For 10 crystals that contain aluminium, we calculated the shear modulus, elastic constant C44 and Poisson's ratio using MACE-MPA-0 as implemented in MACE, and the results are collected here.

| crystal | structure | shear modulus (GPa) | C44 (GPa) | Poisson's ratio |
|---|---|---|---|---|
| TiAlCoPt | P4mm | 45 | 83 | 0.388 |
| ScAlAu | half-Heusler | 21 | 21 | 0.360 |
| TiAl3Co3Mo | R-3m | 60 | 49 | 0.319 |
| TiAlAgTe4 | I-4 | 7 | 10 | 0.307 |
| MgZnAl4S8 | F-43m | 40 | 57 | 0.306 |
| AlP | zinc blende | 44 | 63 | 0.300 |
| Al2PN | R3m | 53 | 55 | 0.297 |
| GaAlP2 | P3m1 | 44 | 37 | 0.286 |
| TiAl3O6 | R3 | 111 | 100 | 0.280 |
| Zn2AlPN4 | I-4 | 84 | 135 | 0.273 |

As a general tendency, the shear modulus is higher in crystals whose elastic constant C44 is higher. Compare AlP and TiAl3Co3Mo: the elastic constant C44 is higher for AlP (63 GPa against 49 GPa), while the shear modulus of AlP is lower (44 GPa against 60 GPa).